Mean nearest-neighbour distance, layer spacing and energy above the bulk of sheets that contain sulfur

Listed below are 9 sheets that contain sulfur together with their mean nearest-neighbour distance, layer spacing and energy above the bulk. These quantities were computed at the PET-MAD-S 1.6+D3(BJ) level, and UPET was used for all calculations.

| crystal | form | mean nearest-neighbour distance (Å) | layer spacing (Å) | energy above the bulk (J/m²) |
|---|---|---|---|---|
| Sb6Te4Se4S | 2 layers | 2.87 | 9.96 | 0.352 |
| Sn3Se4S2 | 2 layers | 2.64 | 6.11 | 0.321 |
| SnSeS | 3 layers | 2.63 | 6.07 | 0.318 |
| HfS2 | 2 layers | 2.54 | 5.85 | 0.354 |
| Ge2SnSe3S3 | 3 layers | 2.50 | 6.01 | 0.337 |
| WMo3Se7S | 2 layers | 2.49 | 6.53 | 0.480 |
| WMoSe2S2 | 2 layers | 2.45 | 6.38 | 0.475 |
| NbReMoS6 | 3 layers | 2.40 | 6.11 | 0.495 |
| NbReMo2S8 | 2 layers | 2.40 | 6.12 | 0.498 |

In most cases, the mean nearest-neighbour distance is smaller where the energy above the bulk is higher. This tendency does not hold for Sb6Te4Se4S and SnSeS. Although Sb6Te4Se4S has the higher energy above the bulk of the two (0.352 J/m² against 0.318 J/m²), its mean nearest-neighbour distance, 2.87 Å, is larger than that of SnSeS, 2.63 Å. The highest energy above the bulk in the table is found for NbReMo2S8 (0.498 J/m²), and the lowest for SnSeS (0.318 J/m²).